## Results for films that contain germanium: mean nearest-neighbour distance, surface energy and minimum direct gap

Here we have 10 films that contain germanium. Their mean nearest-neighbour distance, surface energy and minimum direct gap were computed with PBE, using GPAW.

```
crystal            crystal structure   film  mean nearest-neighbour distance (Å)  surface energy (J/m²)  minimum direct gap (eV)
SiGeO4(010)                     Cmmm  9.3 Å                               1.8204                  1.008                     1.83
ZrGeO4(010)                   P2_1/m  3.7 Å                               1.8297                  0.552                     3.79
GeO2(100)                     rutile  8.9 Å                               1.8769                  0.820                     1.92
NaGeN(11-20)                  P6_3mc  9.3 Å                               2.0921                  0.672                     0.95
GeSe2(100)                      Fdd2  9.8 Å                               2.3720                  0.251                     1.18
ZnGeAs2(110)                   I-42d  4.1 Å                               2.3949                  0.457                     1.08
Li2CdSiGe2(11-20)                R3m  4.3 Å                               2.5430                  0.387                     0.50
Ge2SnTe2Se(11-20)               P3m1  6.3 Å                               2.6732                  0.315                     0.82
GeTe(11-20)                      R3m  6.3 Å                               2.6904                  0.323                     0.68
CsGeBr2Cl(010)                    Cm  8.0 Å                               2.7007                  0.059                     3.02
```

- For most of these crystals, a higher surface energy goes along with a smaller mean nearest-neighbour distance.
- The tendency does not hold for Li2CdSiGe2(11-20) and GeSe2(100). The surface energy is 0.387 J/m² for Li2CdSiGe2(11-20) and 0.251 J/m² for GeSe2(100), while the mean nearest-neighbour distance is 2.5430 Å and 2.3720 Å respectively, so the mean nearest-neighbour distance of Li2CdSiGe2(11-20) is larger.
- Of all entries, SiGeO4(010) has the highest surface energy, at 1.008 J/m², and CsGeBr2Cl(010) the lowest, at 0.059 J/m².